# On the minimum direct gap and effective hole mass of crystals that contain lithium

The minimum direct gap and effective hole mass of 6 crystals that contain lithium were calculated with PBE by means of GPAW 26.7.0. The values are reported in the table below. All calculations were performed on structures that had been relaxed with r2SCAN beforehand. Unlike the other quantities, the mean atomic mass follows from the formula and is not a calculated result.

| crystal | structure | minimum direct gap (eV) | hole mass (mₑ) | mean atomic mass (u) |
|---|---|---|---|---|
| LiBrO3 | R3m | 3.82 | 1.085 | 26.97 |
| Li2AsPS6 | Cm | 1.76 | 1.073 | 31.21 |
| K2LiVS4 | Fddd | 1.56 | 1.998 | 33.04 |
| LiAsSe2 | C2/m | 0.41 | 0.368 | 59.95 |
| LiTlCl3 | Fm-3m | 1.45 | 0.581 | 63.53 |
| CsLiAu2Cl6 | I-4m2 | 0.55 | 0.186 | 74.65 |

The values of the minimum direct gap extend from 0.41 eV, obtained for LiAsSe2, up to 3.82 eV, obtained for LiBrO3. Crystals with a higher mean atomic mass tend to have a smaller minimum direct gap. An exception is provided by LiTlCl3 and LiAsSe2. The mean atomic mass is higher for LiTlCl3, at 63.53 u compared with 59.95 u, yet the minimum direct gap of LiTlCl3 is larger, at 1.45 eV compared with 0.41 eV.